For 18 oxygen-doped crystals I have put together the substitution energy, density of states near the Fermi level and distance to the site's neighbours below. None of these numbers are measured. They come from PBEsol calculations run in the unnamed plane-wave code.

| crystal | crystal structure | defect | substitution energy (eV) | DOS within 0.4 eV of the Fermi level (states/eV per atom) | mean distance to neighbours (Å) |
|---|---|---|---|---|---|
| Zr3C2N | P-31m | O-doped, cell of 36 atoms | -4.4 | 0.3 | 2.36 |
| Hf5C2N3 | R-3m | O-doped, cell of 30 atoms | -3.3 | 0.2 | 2.35 |
| Y4TaN5 | I4 | O-doped, cell of 40 atoms | -2.2 | 0.2 | 2.41 |
| CrMoCN | P-6m2 | O-doped, cell of 32 atoms | -2.1 | 0.5 | 2.12 |
| Ti4C3N | Pm-3m | O-doped, cell of 32 atoms | -2.0 | 0.3 | 2.18 |
| Ta6C2N | P312 | O-doped, cell of 27 atoms | -1.8 | 0.3 | 2.18 |
| InBSbN | R3m | O-doped, cell of 28 atoms | -1.6 | 0.2 | 1.50 |
| Zr2HfTi2N5 | Cm | O-doped, cell of 30 atoms | -1.5 | 0.4 | 2.30 |
| HfTi5N6 | C2/m | O-doped, cell of 24 atoms | -1.4 | 0.4 | 2.21 |
| Ta4N5 | I4/m | O-doped, cell of 36 atoms | -1.3 | 0.2 | 2.24 |
| TaMoCN | P-6m2 | O-doped, cell of 32 atoms | -1.3 | 0.5 | 2.29 |
| ZrHf2TiN4 | C2/m | O-doped, cell of 32 atoms | -1.3 | 0.4 | 2.31 |
| Hf3Nb5N8 | Pmm2 | O-doped, cell of 32 atoms | -1.1 | 0.3 | 2.25 |
| WMoN2 | P3m1 | O-doped, cell of 32 atoms | -0.8 | 0.4 | 2.24 |
| Cu2GeS3 | Imm2 | O-doped, cell of 30 atoms | -0.8 | 0.2 | 2.49 |
| TaNbN2 | P-6 | O-doped, cell of 36 atoms | -0.8 | 0.2 | 2.16 |
| ThB2C | R-3m | O-doped, cell of 24 atoms | -0.1 | 0.3 | 1.44 |
| Ta2W2CN3 | P3m1 | O-doped, cell of 32 atoms | 0.5 | 0.3 | 2.25 |

Knowing the distance to the site's neighbours of a crystal here tells you little about its substitution energy. With a distance to the site's neighbours of 2.35 Å, O-doped Hf5C2N3 is very close to O-doped ZrHf2TiN4 at 2.31 Å. Even so, the substitution energy of O-doped Hf5C2N3 is -3.3 eV, clearly apart from the -1.3 eV of O-doped ZrHf2TiN4. Of the crystals in the table, O-doped Cu2GeS3 has the largest distance to the site's neighbours (2.49 Å) and O-doped ThB2C the smallest distance to the site's neighbours (1.44 Å).

These are neutral defects, with energies given for exchange of atoms with the pure elements.